For 6 crystals that contain lead, the transverse speed of sound and volume per atom were calculated with WC using GPAW. The results are given in the table below. The values of mean atomic mass were taken from the formulas and were not part of the computed results.

| crystal | transverse speed of sound (km/s) | volume per atom (Å³) | mean atomic mass (u) |
|---|---|---|---|
| PbS (rock salt) | 2.06 | 25.6 | 120 |
| BaGe2PbO6 (Fm-3m) | 3.77 | 11.7 | 59 |
| Mg2Pb (antifluorite) | 2.11 | 26.5 | 85 |
| LiPb (CsCl type) | 1.33 | 21.9 | 107 |
| SrGe2PbO6 (Fm-3m) | 3.93 | 11.2 | 54 |
| PbSe (rock salt) | 1.89 | 28.3 | 143 |

Among these crystals, the transverse speed of sound reached its maximum of 3.93 km/s for SrGe2PbO6 and its minimum of 1.33 km/s for LiPb. Crystals with a higher mean atomic mass generally had a lower transverse speed of sound, although the trend was not strict. The trend was broken by PbS and LiPb: although the mean atomic mass was higher for PbS (120 u) than for LiPb (107 u), the transverse speed of sound of PbS was higher, at 2.06 km/s against 1.33 km/s.